### The volume per atom and band gap of crystals of space group Pmc2_1 from calculation

Using CP2K, I obtained the volume per atom and band gap of 13 crystals of space group Pmc2_1 at the LDA level. These calculated values are listed in the table. The mean atomic mass column requires no calculation, as it is determined by the formula of each crystal. Volumes calculated with LDA tend to be somewhat smaller than measured ones, so the corresponding densities are expected to be slightly high.

| crystal | volume per atom (Å³) | band gap (eV) | mean atomic mass (u) |
|---|---|---|---|
| FeNiB2 | 7.5 | 0.000 | 34.04 |
| BiSb2I2Cl | 33.1 | 0.000 | 123.62 |
| VCrAs2 | 13.8 | 0.000 | 63.20 |
| Ti2SeS | 15.4 | 0.000 | 51.69 |
| Si3Ge | 20.0 | 0.194 | 39.22 |
| Sb2AsI2Cl | 29.8 | 0.352 | 101.28 |
| ZnCdSe2 | 24.5 | 0.703 | 83.93 |
| ZnCdTe2 | 30.3 | 0.944 | 108.25 |
| Zn2TeSe | 24.5 | 1.054 | 84.33 |
| MgCdTe2 | 33.4 | 1.423 | 97.98 |
| MgZnSe2 | 23.8 | 1.681 | 61.91 |
| ScGaN2 | 12.4 | 2.545 | 35.67 |
| GaAlN2 | 10.7 | 3.199 | 31.18 |

The mean atomic mass and the band gap show no consistent relation across these crystals.